You'll find 9 crystals of space group P-6m2 that contain selenium listed below together with their shear modulus and lattice parameter a, each calculated with PET-OMat-S+D3(BJ) using UPET.

```
crystal	shear modulus (GPa)	a (Å)
WMo3Se2S6	38	3.1807
W2TeSe3	36	3.3319
W2Te3Se	34	3.4405
Ca3Se2S	33	4.0381
Mo2TeSe3	33	3.3317
Sr3Se2S	27	4.2716
Ba3Se2S	21	4.5352
Ga2TeSe	17	3.9377
InSe	15	4.0464
```

In most cases a higher shear modulus goes with a smaller lattice parameter a, although there are exceptions. Sr3Se2S goes against this: its shear modulus is higher than that of Ga2TeSe (27 GPa against 17 GPa), yet its lattice parameter a is larger (4.2716 Å against 3.9377 Å). Ba3Se2S is another exception: its shear modulus is higher than that of InSe (21 GPa against 15 GPa), yet its lattice parameter a is larger (4.5352 Å against 4.0464 Å). The shear modulus is highest for WMo3Se2S6, at 38 GPa, and lowest for InSe, at 15 GPa. Replacing one element by the next one down its group lowers the shear modulus at each step: Ca3Se2S 33 GPa, Sr3Se2S 27 GPa, Ba3Se2S 21 GPa. The 3 crystals that contain tungsten have a mean shear modulus of 36 GPa, compared with 24 GPa for the rest.